**Results for crystals that contain copper: longitudinal speed of sound and bulk modulus**

The table lists the longitudinal speed of sound and bulk modulus of 12 crystals that contain copper. All values come from calculations with EAM in LAMMPS.

```
crystal            longitudinal speed of sound (km/s)  bulk modulus (GPa)
CoCu2Ag (Cmmm)                                  4.236                 123
NiCu (P4/mmm)                                   5.229                 145
Co4Ni5Cu3 (Pmm2)                                5.468                 168
CoCu (P-3m1)                                    5.000                 144
Co2CuPt (P2/m)                                  4.380                 181
NiCu2Au (P2/m)                                  3.507                 112
Al12CuPt3 (Im-3m)                               5.557                 140
CuAg (Pmmn)                                     3.946                 111
Co3Ni2Cu3 (P2/m)                                5.313                 159
Cu2AgPt (P2/m)                                  3.751                 127
Co9Cu (Amm2)                                    5.535                 182
CoCu (I4_1/amd)                                 5.047                 145
```

At 182 GPa, the bulk modulus of Co9Cu is the highest in the table. The lowest bulk modulus belongs to CuAg, with 111 GPa. The longitudinal speed of sound and the bulk modulus mostly rise together: a higher longitudinal speed of sound usually comes with a higher bulk modulus. Compared with Co2CuPt, Al12CuPt3 has a higher longitudinal speed of sound (5.557 km/s against 4.380 km/s) and still a bulk modulus that is lower (140 GPa against 181 GPa). Al12CuPt3 and Co9Cu have nearly the same longitudinal speed of sound (5.557 km/s and 5.535 km/s) but clearly different bulk moduli (140 GPa and 182 GPa). The mean bulk modulus is 120 GPa for the 3 crystals that contain silver and 153 GPa for all other entries.